Exercise: comparing band gap and effective electron mass across crystals that contain lead

Here are 6 crystals that contain lead together with their band gap and effective electron mass. These values are calculated, not measured: the method is r2SCAN, and the program is VASP 6.6.1. Before these calculations, the crystal structures had been relaxed with PBEsol. Note the difference in kind here: the mean atomic mass comes from the formula alone, not from the calculations.

```
crystal              mean atomic mass (u)  band gap (eV)  electron mass (mₑ)
Al2PbS4 (Cccm)                       55.6           3.10                0.57
Ba3Ta2PbO9 (P-3m1)                   75.0           2.90                1.48
PbTiO3 (I4/m)                        60.6           2.57                1.07
Pb2SbAs3O12 (P312)                   52.9           2.40                0.40
Sr2SnPbO6 (I4/m)                     59.7           1.33                0.28
Cs2SnPbI4Br2 (Pmmm)                 125.9           0.73                0.14
```

Of all the crystals listed, Al2PbS4 has the largest band gap, 3.10 eV, while Cs2SnPbI4Br2 has the smallest, 0.73 eV. In most rows, the band gap is larger when the effective electron mass is larger. This is a tendency rather than a strict rule. A departure from this is found for Ba3Ta2PbO9 and Al2PbS4. Although the effective electron mass of Ba3Ta2PbO9 is larger (1.48 mₑ versus 0.57 mₑ), its band gap is smaller (2.90 eV versus 3.10 eV).